### Computed ionisation energy and band gap for films with (11-20) faces

What follows are the calculated ionisation energy and band gap of 8 films with (11-20) faces. The method was r2SCAN+D3(BJ)-ATM, and the program was the unnamed code. A separate method, r2SCAN, was used to relax the structures first.

| crystal | crystal structure | film | ionisation energy (eV) | band gap (eV) |
|---|---|---|---|---|
| TiO2(11-20) | P6_222 | 12.4 Å | 7.6 | 3.646 |
| GaInS3(11-20) | R3c | 12.7 Å | 6.9 | 1.829 |
| Zn4SeS3(11-20) | P3m1 | 9.6 Å | 6.2 | 2.875 |
| ZnCdSe2(11-20) | P3m1 | 10.3 Å | 6.0 | 2.030 |
| AlGa2AsP2(11-20) | P3m1 | 3.9 Å | 5.9 | 2.234 |
| Cd3Hg2Se2S3(11-20) | R3m | 6.4 Å | 5.8 | 1.524 |
| AlGa4As5(11-20) | R3m | 8.0 Å | 5.3 | 1.341 |
| LiNbO2(11-20) | P6_3/mmc | 5.7 Å | 2.8 | 0.204 |

TiO2(11-20) has the largest band gap in the table. The smallest belongs to LiNbO2(11-20). Crystals with a higher ionisation energy tend to have a larger band gap as well. GaInS3(11-20) and AlGa2AsP2(11-20) break the pattern. The ionisation energy of GaInS3(11-20), 6.9 eV, is higher than the 5.9 eV of AlGa2AsP2(11-20). Even so, its band gap is smaller: 1.829 eV against 2.234 eV.